### Results for crystals of space group Imm2 that contain nitrogen: volume per atom, minimum direct gap and lattice parameter c

Calculations with PBE+D3(BJ) in VASP 6.6.1 give the volume per atom, minimum direct gap and lattice parameter c of 6 crystals of space group Imm2 that contain nitrogen, collected in the table.

| crystal | volume per atom (Å³) | minimum direct gap (eV) | c (Å) |
|---|---|---|---|
| InB7N8 | 10.108 | 0.3 | 4.730 |
| Ga3AlN4 | 12.434 | 1.3 | 5.524 |
| Al3B5N8 | 10.450 | 1.6 | 4.601 |
| InB3As2N2 | 15.014 | 1.0 | 5.574 |
| GaB3P2N2 | 14.189 | 1.7 | 5.091 |
| Ga4PN3 | 13.615 | 0.3 | 6.117 |

In most cases, the volume per atom is larger where the lattice parameter c is larger. InB7N8 departs from this trend: its lattice parameter c of 4.730 Å exceeds the 4.601 Å of Al3B5N8, yet its volume per atom of 10.108 Å³ is smaller than the 10.450 Å³ of Al3B5N8. Among these crystals, the volume per atom of InB3As2N2 is largest, at 15.014 Å³. That of InB7N8 is smallest, at 10.108 Å³. A nearly equal lattice parameter c does not imply a similar volume per atom: Ga3AlN4 and InB3As2N2 show 5.524 Å and 5.574 Å, but 12.434 Å³ and 15.014 Å³.